Each row below is one of 6 molybdenum vacancies in crystals that contain nitrogen, with its density of states near the Fermi level, outward shift of the neighbours, defect formation energy and maximum shift of a host atom as calculated by VASP 6.6.1 using PBEsol.

```
crystal    crystal structure                                                                  defect  DOS within 0.4 eV of the Fermi level (states/eV per atom)  mean outward shift of neighbours (Å)  defect formation energy (eV)  max. shift of a host atom (Å)
Ta2Mo2CN3               P3m1                              Mo vacancy (next to 6 N), cell of 31 atoms                                                      0.280                                 0.023                         2.007                            0.1
NbMo3N4                P-6m2                              Mo vacancy (site 2 of 2), cell of 31 atoms                                                      0.357                                 0.023                         1.136                            0.1
TaMoCN                  P3m1                              Mo vacancy (site 2 of 2), cell of 31 atoms                                                      0.374                                 0.050                         4.016                            0.1
WMo3N4                 P-3m1                              Mo vacancy (site 2 of 2), cell of 31 atoms                                                      0.385                                 0.001                         0.241                            0.1
W2MoN3                   R32                                            Mo vacancy, cell of 23 atoms                                                      0.420                                 0.026                        -1.433                            0.1
ZrMoN2                 P-6m2  Mo vacancy, −0.5% biaxial strain in the (0001) plane, cell of 35 atoms                                                      0.461                                 0.127                         0.669                            0.1
```

On the whole, density of states near the Fermi level and defect formation energy move in opposite directions here: a higher density of states near the Fermi level usually comes with a lower defect formation energy. An example that goes the other way: the density of states near the Fermi level of the Mo vacancy in TaMoCN (0.374 states/eV per atom) is higher than that of the Mo vacancy in Ta2Mo2CN3 (0.280 states/eV per atom), and still the Mo vacancy in TaMoCN has a higher defect formation energy, 4.016 eV compared with 2.007 eV. The defect formation energy spans from -1.433 eV for the Mo vacancy in W2MoN3 up to 4.016 eV for the Mo vacancy in TaMoCN. We treat the defects as neutral and take the pure elements as the source and sink for added or removed atoms.